The 11 crystals that contain molybdenum below are listed with their density of states near the Fermi level and density, computed by PBEsol in VASP. The mean atomic mass is not a calculated result. It follows from the chemical formula.

```
crystal,structure,mean atomic mass (u),DOS within 0.2 eV of the Fermi level (states/eV per atom),density (g/cm³)
SrCaMo2O6,P4/mmm,41.6,0.339,5.7
FeMoB2,Pmc2_1,43.4,0.629,7.9
TiNb2MoN4,P3m1,48.2,0.437,7.9
NbAl2Ni4Mo,P4/mmm,59.7,0.602,7.8
WMo3C4,Imm2,65.0,0.194,10.6
HfTiMo2N2,Pm,74.4,0.445,9.9
Ta2Mo2CN3,P3m1,76.0,0.314,12.2
NbMo4,R-3m,95.3,0.842,9.8
Ru3Mo2,P-3m1,99.0,0.980,11.6
Pd8Mo,I4/mmm,105.3,0.884,12.0
TaNbMo2,Heusler,116.4,0.587,11.9
```

A higher density mostly goes with a higher mean atomic mass in these crystals. Counter to this, WMo3C4 combines a higher density than NbMo4 (10.6 g/cm³ against 9.8 g/cm³) with a lower mean atomic mass (65.0 u against 95.3 u). The lower density of NbMo4 compared with WMo3C4, in spite of heavier atoms, is due to the room the atoms take up. The volume per atom is 16.152 Å³ in NbMo4 and 10.212 Å³ in WMo3C4. Extremes of density: maximum 12.2 g/cm³ (Ta2Mo2CN3), minimum 5.7 g/cm³ (SrCaMo2O6).